### Calculated elastic constant C33, maximum zone-centre phonon frequency without LO shift and longitudinal speed of sound of crystals that contain zirconium

This memo covers 12 crystals that contain zirconium. Their elastic constant C33, maximum zone-centre phonon frequency without LO shift and longitudinal speed of sound were calculated with UPET 0.3.1 using PET-OMat-S, and the results are tabulated below.

```
crystal            C33 (GPa)  max. phonon at Γ, no LO shift (cm⁻¹)  longitudinal speed of sound (km/s)
ZrNbN2 (P-3m1)        495.72                                   445                               7.451
ZrCrN2 (P-3m1)        457.18                                   566                               7.600
ZrWN (P3m1)           393.63                                   546                               5.476
ZrFe6Si6 (P6/mmm)     386.28                                   473                               7.032
ZrVN2 (P3m1)          380.53                                   546                               7.601
Zr2Hf2NbN5 (R-3m)     374.36                                   531                               6.526
ZrHfNbN3 (P3m1)       363.57                                   520                               6.569
ZrO2 (P4_2/nmc)       256.04                                   621                               6.464
Zr2WSi2 (P4/mbm)      250.38                                   435                               6.223
ZrWSi (P3m1)          240.32                                   413                               4.700
ZrHf (WC type)        188.17                                   117                               4.065
Li5Zr2 (R-3m)          58.64                                   411                               4.043
```

ZrVN2 shows the highest longitudinal speed of sound in the table, at 7.601 km/s, whilst Li5Zr2 shows the lowest, at 4.043 km/s. Crystals whose elastic constant C33 is higher mostly show a higher longitudinal speed of sound as well. Compare ZrWN with ZrHfNbN3: elastic constant C33 393.63 GPa against 363.57 GPa, longitudinal speed of sound 5.476 km/s against 6.569 km/s. Here the higher elastic constant C33 comes with a lower longitudinal speed of sound, contrary to the tendency. Splitting the table, the 6 crystals that contain nitrogen give a mean longitudinal speed of sound of 6.870 km/s and the others 5.421 km/s.